### Band gap, shear modulus, maximum zone-centre phonon frequency without LO shift and formation energy of crystals that contain chlorine

SIESTA calculations at the optB88-vdW level gave the band gap, shear modulus, maximum zone-centre phonon frequency without LO shift and formation energy of 6 crystals that contain chlorine shown in the table.

```
crystal	structure	band gap (eV)	shear modulus (GPa)	max. phonon at Γ, no LO shift (cm⁻¹)	formation energy (eV/atom)
InCuCl4	C2/m	0.42	7.72	279.20	-1.06
AgBiCl4	C2/m	1.32	8.12	241.47	-1.13
KHgCl3	cubic perovskite	0.00	11.43	246.80	-1.45
LiBiCl4	C2/m	2.68	11.38	295.76	-1.65
KPbCl3	cubic perovskite	2.16	8.77	176.50	-1.69
Ca2H2BrCl	P4mm	4.10	24.84	1032.88	-1.80
```

There is a tendency for the formation energy to be lower in crystals whose shear modulus is higher. This does not hold for KHgCl3 and KPbCl3: KHgCl3 has the higher shear modulus of the two, 11.43 GPa compared with 8.77 GPa, while its formation energy of -1.45 eV/atom is higher than the -1.69 eV/atom of KPbCl3. With 24.84 GPa, Ca2H2BrCl has the highest shear modulus in the table, while InCuCl4 has the lowest, 7.72 GPa.